## Calculated lattice parameter a, formation energy and Young's modulus for crystals of space group P4/mmm

The table lists the lattice parameter a, formation energy and Young's modulus of 8 crystals of space group P4/mmm, calculated with optB86b-vdW in VASP 6.6.1.

```
crystal	a (Å)	formation energy (eV/atom)	Young's modulus (GPa)
YScN2	3.331	-1.98	333.2
ZrTaC2	3.237	-0.85	494.7
TaMoC2	3.120	-0.30	504.7
TaVC2	3.072	-0.56	526.3
Mg3ZnO4	3.002	-2.61	271.1
AlRu2Si	2.948	-0.67	312.3
NbIr	2.860	-0.56	300.1
CuIr	2.661	0.27	201.6
```

The highest Young's modulus in the table was found for TaVC2, at 526.3 GPa, and the lowest for CuIr, at 201.6 GPa. The data showed a general tendency for the lattice parameter a to be larger where the Young's modulus was higher.

The tendency did not hold for TaVC2 compared with YScN2: with a higher Young's modulus (526.3 GPa against 333.2 GPa), TaVC2 had a smaller lattice parameter a, 3.072 Å against 3.331 Å. Averaged over the 3 crystals that contain tantalum, the Young's modulus was 508.6 GPa. The remaining crystals averaged 283.7 GPa.